Crystals of three elements: Fermi velocities

We calculated the Fermi velocities of 10 crystals of three elements. The method was LDA. The calculations ran in FLEUR. The atomic positions and cells had already been relaxed with PBE+D3(BJ). The column with the mean atomic mass needs no calculation. The formula determines it.

```
crystal          mean atomic mass (u)  mean Fermi velocity (×10⁵ m/s)
TiTeS (P3m1)                       69                           3.196
TiSeS (R3m)                        53                           1.957
AlInO2 (P4/mmm)                    43                           3.185
Au2IF (Amm2)                      135                           3.053
PtTeSe (P3m1)                     134                           5.419
CdSiN2 (P-6m2)                     42                           3.854
NiPtTe2 (R3m)                     127                           7.004
GaAuO2 (P4mm)                      75                           2.253
NbTeSe (R3m)                      100                           2.758
InAuO2 (P4mm)                      86                           2.253
```

Sort the crystals by mean atomic mass. The Fermi velocity then follows no clear trend. Au2IF (135 u) and PtTeSe (134 u) are close in mean atomic mass. In Fermi velocity they are far apart, at 3.053 ×10⁵ m/s and 5.419 ×10⁵ m/s. NiPtTe2 has the highest Fermi velocity, with 7.004 ×10⁵ m/s. TiSeS has the lowest, with 1.957 ×10⁵ m/s.